Crystals that contain lutetium: band gaps

We calculated the band gaps of 8 crystals that contain lutetium. The method was HSE06. The program was VASP 6.6.1. The results are collected in the table below. The structures used here were not relaxed with the same method. They were relaxed beforehand with PBEsol. The column with the mean atomic mass needs no calculation. You can get it from the formula alone.

```json
[
  {"crystal": "KLuTe2", "structure": "R-3m", "mean atomic mass (u)": 117.32, "band gap (eV)": 1.954},
  {"crystal": "LuYO3", "structure": "P6_3/mmc", "mean atomic mass (u)": 62.37, "band gap (eV)": 4.846},
  {"crystal": "LuYScAlO6", "structure": "R3", "mean atomic mass (u)": 43.18, "band gap (eV)": 6.340},
  {"crystal": "LaLuAl2O6", "structure": "R32", "mean atomic mass (u)": 46.38, "band gap (eV)": 6.669},
  {"crystal": "LaLuAl2O6", "structure": "P-3m1", "mean atomic mass (u)": 46.38, "band gap (eV)": 5.035},
  {"crystal": "LuYAl2O6", "structure": "R3", "mean atomic mass (u)": 41.38, "band gap (eV)": 5.966},
  {"crystal": "LuCuAsI", "structure": "P3m1", "mean atomic mass (u)": 110.08, "band gap (eV)": 2.021},
  {"crystal": "LuScO3", "structure": "P3m1", "mean atomic mass (u)": 53.58, "band gap (eV)": 5.456}
]
```

The mean atomic mass and the band gap tend to move in opposite directions. Where the mean atomic mass is higher, the band gap is usually smaller. A few crystals may not follow this. Be careful with this trend. For LaLuAl2O6 (R32), the mean atomic mass is 46.38 u and the band gap is 6.669 eV. For LuYAl2O6, the mean atomic mass is 41.38 u and the band gap is 5.966 eV. Here the higher mean atomic mass comes with a band gap that is larger. Let us compare averages. The 4 crystals that contain aluminium have a mean band gap of 6.002 eV. The rest have a mean band gap of 3.569 eV. The band gap is largest for LaLuAl2O6 (R32). Its value is 6.669 eV. The band gap is smallest for KLuTe2. Its value is 1.954 eV.